Below are the shear modulus and longitudinal speed of sound for 17 crystals of space group Pm-3m, calculated with PET-OMat-S as implemented in UPET. The mean atomic mass is included for reference and follows from the formula, not from any calculation.

| crystal | shear modulus (GPa) | mean atomic mass (u) | longitudinal speed of sound (km/s) |
|---|---|---|---|
| Se | 4.16 | 79.0 | 3.280 |
| Al4SbAs3 | 28.18 | 56.8 | 4.862 |
| Co3NiH4 | 77.47 | 29.9 | 6.294 |
| Ni3PdSi8 | 26.58 | 42.3 | 5.897 |
| Sc3SnC | 79.54 | 53.1 | 6.629 |
| MnNi2Sb | 26.40 | 73.5 | 4.287 |
| S | 23.62 | 32.1 | 6.278 |
| Y4PN3 | 86.86 | 53.6 | 6.733 |
| Ba4SeS3 | 23.28 | 90.6 | 4.041 |
| Ni3RuSi8 | 41.98 | 41.8 | 6.484 |
| NbCo2Ag | 49.68 | 79.7 | 4.868 |
| Na3LiCl4 | 15.07 | 27.2 | 4.574 |
| Re3SnC | 66.91 | 137.9 | 4.791 |
| Mg3PbSe4 | 34.48 | 74.5 | 4.454 |
| Al4As3P | 43.16 | 45.5 | 5.832 |
| K8SeS3 | 8.49 | 40.7 | 3.837 |
| Li8SeS3 | 29.80 | 19.2 | 6.250 |

Crystals with a higher shear modulus tend to have a higher longitudinal speed of sound as well, though the trend is not strict. One pair that goes against the trend is Re3SnC and S. The shear modulus is 66.91 GPa for Re3SnC and 23.62 GPa for S, while the longitudinal speed of sound is 4.791 km/s and 6.278 km/s, so the longitudinal speed of sound of Re3SnC is lower despite its higher shear modulus.